Below, 10 films with (110) faces are compared by their ionisation energy, electron affinity and minimum direct gap. Every entry is a calculated result, obtained with LAK in VASP. Each crystal structure had first been relaxed using PBE.

| crystal | crystal structure | film | ionisation energy (eV) | electron affinity (eV) | minimum direct gap (eV) |
|---|---|---|---|---|---|
| SiC(110) | zinc blende | 20.1 Å, H-capped | 5.338 | 2.965 | 2.4 |
| AlSb(110) | zinc blende | 4.4 Å | 5.309 | 3.577 | 2.0 |
| CdSe(110) | zinc blende | 13.2 Å | 6.092 | 4.384 | 1.7 |
| SiGe(110) | zinc blende | 9.9 Å, H-capped | 4.770 | 3.080 | 1.7 |
| CdTe(110) | zinc blende | 7.0 Å | 5.487 | 3.663 | 1.8 |
| NaCl(110) | – | 8 Å, Na at the surface | 6.778 | 1.718 | 5.1 |
| GaN(110) | – | 8 Å, Ga at the surface | 6.010 | 4.131 | 2.0 |
| Na2HgO2(110) | – | 7 Å, Hg at the surface | 5.113 | 2.751 | 2.4 |
| Mg2SO(110) | P4/mmm | 19.4 Å | 5.856 | 1.986 | 3.9 |
| HgTe(110) | zinc blende | 14.1 Å | 5.021 | 4.606 | 0.4 |

The electron affinity ranges from 1.718 eV for NaCl(110) to 4.606 eV for HgTe(110). A larger minimum direct gap usually goes together with a smaller electron affinity in this table. GaN(110) and SiGe(110) run against this tendency. GaN(110) has the larger minimum direct gap (2.0 eV against 1.7 eV), yet its electron affinity is larger (4.131 eV against 3.080 eV).